Using UPET at the PET-OMat-S level, we obtain the density, Young's modulus, maximum zone-centre phonon frequency without LO shift and bulk modulus for 13 crystals that contain copper. The table below summarizes them.

\begin{tabular}{lrrrrr}
\hline
crystal & structure & density (g/cm³) & Young's modulus (GPa) & max. phonon at Γ, no LO shift (cm⁻¹) & bulk modulus (GPa) \\
\hline
MgCu4O5 & I-4m2 & 5.088 & 58.64 & 528.43 & 130 \\
GaCuSi & half-Heusler & 5.513 & 36.37 & 269.97 & 84 \\
AlNiCu & Pmmm & 5.743 & 128.33 & 391.84 & 114 \\
Al2CoCu & Cmme & 5.850 & 191.93 & 501.16 & 143 \\
SrZnCuGe2 & I-4m2 & 6.100 & 88.92 & 206.91 & 61 \\
AlCoCu & I4mm & 6.927 & 176.36 & 312.02 & 152 \\
NiCuGe2 & Pnnm & 7.459 & 77.37 & 298.72 & 119 \\
CrIn2FeCu4 & R-3m & 8.384 & 66.72 & 201.32 & 108 \\
Ni3Cu2AgGe2 & Pmm2 & 8.950 & 79.73 & 254.53 & 132 \\
Co3Cu & R-3m & 8.995 & 210.40 & 268.86 & 176 \\
NiCu6Pt & P4/mmm & 10.822 & 154.19 & 247.79 & 164 \\
Fe2CoCu3Pt2 & Pmm2 & 12.125 & 171.25 & 240.93 & 171 \\
MnCuAuPt & Pmm2 & 14.170 & 144.62 & 208.98 & 151 \\
\hline
\end{tabular}

Crystals with a higher maximum zone-centre phonon frequency without LO shift mostly have a lower density. Co3Cu and SrZnCuGe2 depart from the trend. With a maximum zone-centre phonon frequency without LO shift of 268.86 cm⁻¹, Co3Cu exceeds SrZnCuGe2 (206.91 cm⁻¹), yet the density of Co3Cu, 8.995 g/cm³, is higher than that of SrZnCuGe2, 6.100 g/cm³. The mean density is 12.372 g/cm³ among the 3 crystals that contain platinum and 6.901 g/cm³ among the others.